### Calculated effective hole mass, band gap and effective electron mass for crystals of space group P-4m2

Listed here are 12 crystals of space group P-4m2 together with their effective hole mass, band gap and effective electron mass. The values come from PBE calculations run in Elk. The structures used here come from an earlier relaxation with PBEsol. The column for mean atomic mass needs no calculation, since the formula determines it.

```
crystal,hole mass (mₑ),band gap (eV),mean atomic mass (u),electron mass (mₑ)
Al3InSb2As2,0.2,0.871,73.64,0.08
GaAlSb2,0.1,0.464,85.06,0.12
MgCdTe2,0.3,1.529,97.98,0.13
Mg2ZnCdTe4,0.3,1.550,92.10,0.13
MgZnTe2,0.3,1.625,86.22,0.14
CdZnS2,0.3,1.502,60.48,0.15
Al2SbP,0.2,0.639,51.67,0.21
YAlN2,1.2,0.860,35.98,0.29
ScGaN2,1.3,1.963,35.67,0.31
AlInP2,0.3,1.633,50.94,0.34
Al3InAs2P2,0.3,1.325,50.94,0.36
NbInO4,1.6,2.046,45.29,0.69
```

Of all entries, Al3InSb2As2 shows the smallest effective electron mass, 0.08 mₑ, while NbInO4 shows the largest, 0.69 mₑ. On the whole, the effective electron mass and the mean atomic mass move in opposite directions: a larger effective electron mass mostly goes with a lower mean atomic mass. One exception is MgCdTe2. Its effective electron mass of 0.13 mₑ is larger than the 0.08 mₑ of Al3InSb2As2, but its mean atomic mass, 97.98 u, is higher than that of Al3InSb2As2, 73.64 u.